Log entry, silver vacancies: outward shift of the neighbours, density of states near the Fermi level and defect formation energy

The table below lists the outward shift of the neighbours, density of states near the Fermi level and defect formation energy of 11 silver vacancies, all calculated with PBE in VASP 6.6.1.

```
crystal,crystal structure,defect,mean outward shift of neighbours (Å),DOS within 0.4 eV of the Fermi level (states/eV per atom),defect formation energy (eV)
Ti2Ag,I4/mmm,"Ag vacancy, cell of 26 atoms",-0.02,0.8,1.37
Ag3Pd,Cu3Au type,"Ag vacancy, cell of 31 atoms",-0.03,0.3,1.12
MgAg2,C2/m,"Ag vacancy (site 3 of 3), cell of 35 atoms",-0.04,0.3,0.81
NaAg2,cubic Laves,"Ag vacancy, cell of 23 atoms",-0.01,0.3,0.71
Ta2Al5Ag,P4/mmm,"Ag vacancy, cell of 31 atoms",-0.06,0.6,0.69
AlAg,R-3m,"Ag vacancy, cell of 31 atoms",-0.04,0.4,0.52
Ag3Sb,Pmm2,"Ag vacancy (site 3 of 3), cell of 31 atoms",-0.02,0.3,0.40
Mg2CuAgSb2,R3m,"Ag vacancy, cell of 23 atoms",-0.19,0.2,0.09
Zr3Ag4Ge2,P-62m,"Ag vacancy (9-fold site), cell of 26 atoms",-0.22,0.5,0.08
CoAgAs4,P2_1/c,"Ag vacancy, cell of 23 atoms",0.02,0.4,-0.32
VAlAg2O4,P-3m1,"Ag vacancy, cell of 31 atoms",0.11,0.2,-0.34
```

In this table, the density of states near the Fermi level and the outward shift of the neighbours show no clear relation to each other. The outward shift of the neighbours ranges from −0.22 Å for the Ag vacancy in Zr3Ag4Ge2 up to 0.11 Å for the Ag vacancy in VAlAg2O4.